## Results for crystals of space group R3m: density and volume per atom

We computed the density and volume per atom of 15 crystals of space group R3m at the PBEsol level in VASP 6.6.1, and the table gathers the values.

```
crystal      density (g/cm³)  volume per atom (Å³)
Na4ZnAsP                 2.4                  25.5
Al7GaP8                  2.6                  20.4
ZnSiN2                   4.8                  10.5
Zn3Hg2Se3S2              6.3                  23.6
AlCdAsSe                 4.8                  25.2
Al5B2N7                  3.3                   9.2
Sc2Zn2CdO6               5.1                  12.8
Mg4CdSe2S3               3.2                  24.4
In5As2P2N                5.4                  24.4
MgHg4Te2Se3              7.1                  30.7
Al7Sb4P3                 3.6                  25.3
TiTa2NbC4               10.7                  10.7
In2SbAs                  5.6                  31.4
SnPb4Te4Se               8.0                  31.9
ScAgS2                   4.5                  20.1
```

- Looking at the density, the largest value belongs to TiTa2NbC4 (10.7 g/cm³) and the smallest to Na4ZnAsP (2.4 g/cm³).
- The density and the volume per atom vary largely independently of each other across the table.
- The density follows directly from two quantities: the mean atomic mass and the volume per atom. Their ratio, taken in u per Å³ and multiplied by 1.6605, gives g/cm³.
- Averaged over the 4 crystals that contain phosphorus, the density is 3.5 g/cm³. For the remaining crystals it is 5.8 g/cm³.